## Table of maximum zone-centre phonon frequency without LO shift, effective hole mass and formation energy: crystals that contain zinc

This table holds the maximum zone-centre phonon frequency without LO shift, effective hole mass and formation energy of 8 crystals that contain zinc. All values were computed in CP2K 2026.2 at the PBE+D3(BJ) level.

<table>
<tr><th>crystal</th><th>structure</th><th>max. phonon at Γ, no LO shift (cm⁻¹)</th><th>hole mass (mₑ)</th><th>formation energy (eV/atom)</th></tr>
<tr><td>MgZnSn2O6</td><td>R3</td><td>599.0</td><td>2.15</td><td>−1.7236</td></tr>
<tr><td>ZnSnO3</td><td>R32</td><td>605.7</td><td>1.72</td><td>−1.4563</td></tr>
<tr><td>ZnSiN2</td><td>R3m</td><td>1006.2</td><td>0.65</td><td>−0.5887</td></tr>
<tr><td>ZnHgI4</td><td>P-4m2</td><td>154.7</td><td>0.59</td><td>−0.7435</td></tr>
<tr><td>CdZnS2</td><td>P3m1</td><td>325.6</td><td>0.47</td><td>−0.7799</td></tr>
<tr><td>Zn4CdTe2S3</td><td>R3m</td><td>343.4</td><td>0.23</td><td>−0.6581</td></tr>
<tr><td>ZnHgS2</td><td>P6_3mc</td><td>333.4</td><td>0.18</td><td>−0.5312</td></tr>
<tr><td>ZnCdTeSe</td><td>Pmm2</td><td>219.5</td><td>0.14</td><td>−0.5327</td></tr>
</table>

As a tendency, the crystals with the larger effective hole masses are those with the lower formation energies, with some exceptions. This does not hold for ZnSiN2 against CdZnS2. With 0.65 mₑ its effective hole mass is larger than the 0.47 mₑ of CdZnS2, but its formation energy is higher: −0.5887 eV/atom compared with −0.7799 eV/atom. Split by whether they contain cadmium, the crystals give mean effective hole masses of 0.28 mₑ (the 3 that do) and 1.06 mₑ (the rest).